Calculations with PBE, carried out in GPAW, yielded the minimum direct gaps of the 14 crystals that contain nickel shown in the table. Prior to these calculations, the structures were relaxed with PBEsol. No calculation is involved in the mean atomic mass, which is given by the formula of each crystal.

```
crystal     structure  minimum direct gap (eV)  mean atomic mass (u)
NiF2           rutile                     1.39                    32
Hf2NiPtSn2        R3m                     1.12                   141
Zr2NiPtSn2        R3m                     1.05                   112
Y2Ni2BiSb         R3m                     1.01                   104
Ti2NiPtSn2        R3m                     1.00                    98
Sc2Ni2SnTe        R3m                     0.79                    76
Cs4NiPdAs4       C2/m                     0.69                   100
NiAs2            C2/c                     0.52                    70
Cs4NiPtH4      P4/mmm                     0.52                    79
NiSi3P4         I-42m                     0.51                    33
Y6NiI10           P-1                     0.47                   109
Cs4NiPdBi4       C2/m                     0.35                   153
Rb4NiPtH4      P4/mmm                     0.25                    60
K4NiPtH4       P4/mmm                     0.20                    41
```

The minimum direct gap ranges from 0.20 eV for K4NiPtH4 to 1.39 eV for NiF2. No consistent connection is found here between minimum direct gap and mean atomic mass.